This table summarizes calculated values of maximum atomic spin moment and density of states near the Fermi level for 7 nickel-doped crystals. Each value comes from PBEsol, as implemented in GPAW.

```
crystal     crystal structure                      defect  max. spin moment of an atom (μB)  DOS within 0.4 eV of the Fermi level (states/eV per atom)
Fe                        bcc  Ni-doped, cell of 32 atoms                              2.21                                                       0.97
FeCo                CsCl type  Ni-doped, cell of 32 atoms                              2.74                                                       0.74
LiFeAs                 P4/nmm  Ni-doped, cell of 24 atoms                              1.17                                                       0.64
Co                        fcc  Ni-doped, cell of 27 atoms                              1.69                                                       1.12
FePd                     R-3m  Ni-doped, cell of 32 atoms                              2.85                                                       0.93
Ca2MnFeSi2              P-4m2  Ni-doped, cell of 24 atoms                              2.00                                                       0.68
MnTe                NiAs type  Ni-doped, cell of 36 atoms                              3.62                                                       0.51
```

Knowing the density of states near the Fermi level of a crystal in this set says little about its maximum atomic spin moment.